Results for crystals that contain carbon: mean nearest-neighbour distance and density

Using VASP 6.6.1 with TPSS, I calculated the mean nearest-neighbour distance and density of 13 crystals that contain carbon, and these are the values. I list the mean atomic mass for reference. It comes from the formula, not from the calculations.

| crystal | structure | mean nearest-neighbour distance (Å) | mean atomic mass (u) | density (g/cm³) |
|---|---|---|---|---|
| KIn2SbC | P4mm | 2.61 | 80.50 | 4.66 |
| KIn2PC | P4mm | 2.52 | 62.34 | 3.98 |
| ZrC | rock salt | 2.35 | 51.62 | 6.57 |
| TiNbAlC | P-6m2 | 2.32 | 44.94 | 5.26 |
| Zr3Hf3CN5 | Cm | 2.27 | 74.27 | 10.26 |
| ScZnInC2 | P-4m2 | 2.27 | 49.84 | 5.33 |
| Nb2C | CdI2 type | 2.21 | 65.94 | 7.69 |
| WMo5C6 | Amm2 | 2.20 | 61.30 | 9.78 |
| Si3GeSnC3 | P3m1 | 1.99 | 38.95 | 4.56 |
| HfSiC2 | R3m | 1.97 | 57.65 | 7.27 |
| Ga4CO4 | Cmc2_1 | 1.89 | 39.43 | 4.69 |
| GeC7 | Cm | 1.61 | 19.59 | 4.44 |
| SiCO4 | Imm2 | 1.44 | 17.35 | 2.29 |

Of all entries, KIn2SbC shows the largest mean nearest-neighbour distance, at 2.61 Å, while the smallest mean nearest-neighbour distance belongs to SiCO4, at 1.44 Å. In general, where the mean nearest-neighbour distance is larger, the mean atomic mass tends to be higher too. Compared with Nb2C, ZrC has a larger mean nearest-neighbour distance (2.35 Å against 2.21 Å) and still a mean atomic mass that is lower (51.62 u against 65.94 u).